**Fermi velocities across crystals of three elements**

This table holds calculated values of the Fermi velocities for 8 crystals of three elements. The calculations were done in CP2K at the PBEsol level. The crystal structures were not relaxed with the same method. That step had already been done with rev-vdW-DF2. The mean atomic mass follows from the formula and does not depend on the calculations.

| crystal | structure | mean atomic mass (u) | mean Fermi velocity (×10⁵ m/s) |
|---|---|---|---|
| Cr2TeSe | P4mm | 77.6 | 2.34 |
| VGe2Sb | R3m | 79.5 | 2.46 |
| Fe2SeS | P4mm | 55.7 | 2.75 |
| VGe2As | R3m | 67.8 | 2.84 |
| VGe2Bi | R3m | 101.3 | 3.20 |
| CdSnS2 | P4mm | 73.8 | 3.97 |
| ZnSnS2 | P4mm | 62.1 | 4.38 |
| HgSnS2 | P4mm | 95.9 | 8.17 |

HgSnS2 has the highest Fermi velocity of the table, 8.17 ×10⁵ m/s. At the other end is Cr2TeSe, with 2.34 ×10⁵ m/s. If we compare the Fermi velocity with the mean atomic mass, no consistent pattern appears for these crystals. Consider VGe2As 2.84 ×10⁵ m/s, VGe2Sb 2.46 ×10⁵ m/s, VGe2Bi 3.20 ×10⁵ m/s. A single element is replaced by the one below it in the same group, yet the Fermi velocity does not change in one direction throughout. For the 3 crystals that contain tin, the mean Fermi velocity comes to 5.51 ×10⁵ m/s. The remaining crystals average 2.72 ×10⁵ m/s.